## Table of band gaps: crystals that contain strontium

This table covers 11 crystals that contain strontium. Their band gaps come from mBJ calculations run in VASP 6.6.1. All calculations use structures previously relaxed with PBE. The mean atomic mass is not a calculated result but follows from the formula.

| crystal | band gap (eV) | mean atomic mass (u) |
|---|---|---|
| SrCu2O2 (I4_1/amd) | 2.063 | 49.34 |
| SrTiAl2O6 (I-42m) | 2.101 | 28.54 |
| SrSc2HfO6 (P4/mmm) | 2.704 | 45.20 |
| Sr2TiSnO6 (P4/mmm) | 2.876 | 43.78 |
| SrC2 (I4/mmm) | 3.168 | 37.21 |
| Na2Sr6BiSbO12 (R-3) | 3.360 | 49.75 |
| BaSrZr2O6 (I-42m) | 4.380 | 50.34 |
| BaSr3Zr4O12 (Pm) | 4.462 | 47.85 |
| NaSr3SbO6 (R-3c) | 4.847 | 45.78 |
| SrSnB2O6 (R-3) | 5.225 | 32.39 |
| Sr2ZnB2O6 (C2/m) | 5.812 | 32.57 |

The band gap ranges from 2.063 eV for SrCu2O2 to 5.812 eV for Sr2ZnB2O6. The mean atomic mass and the band gap vary here without an evident connection. SrSc2HfO6 and NaSr3SbO6 have nearly the same mean atomic mass, 45.20 u and 45.78 u, but clearly different band gaps: 2.704 eV and 4.847 eV.